This table gives calculated values of the mean nearest-neighbour distance, longitudinal speed of sound and elastic constant C11 for 9 elemental crystals. The calculations used PET-MAD-S 1.6 and were carried out in UPET.

| crystal | mean nearest-neighbour distance (Å) | longitudinal speed of sound (km/s) | C11 (GPa) |
|---|---|---|---|
| C (diamond) | 1.540 | 17.3 | 1001.19 |
| Ti (P6/mmm) | 2.706 | 6.2 | 178.28 |
| Mg (fcc) | 3.188 | 5.8 | 46.75 |
| Ag (fcc) | 2.912 | 3.5 | 107.10 |
| Y (fcc) | 3.611 | 3.6 | 50.49 |
| Te (P3_221) | 2.831 | 2.2 | 22.61 |
| Ge (P4_32_12) | 2.489 | 4.4 | 142.44 |
| Rh (fcc) | 2.689 | 5.9 | 388.28 |
| As (Pm-3m) | 2.712 | 4.2 | 159.05 |

The values of the elastic constant C11 span the interval between 22.61 GPa, found for Te, and 1001.19 GPa, found for C. Crystals with a higher longitudinal speed of sound generally have a higher elastic constant C11 as well, although the relation is not strict. A counterexample is provided by Mg and Ag. With a longitudinal speed of sound of 5.8 km/s, Mg exceeds the 3.5 km/s of Ag in this respect, yet its elastic constant C11 is lower: 46.75 GPa, as opposed to 107.10 GPa for Ag.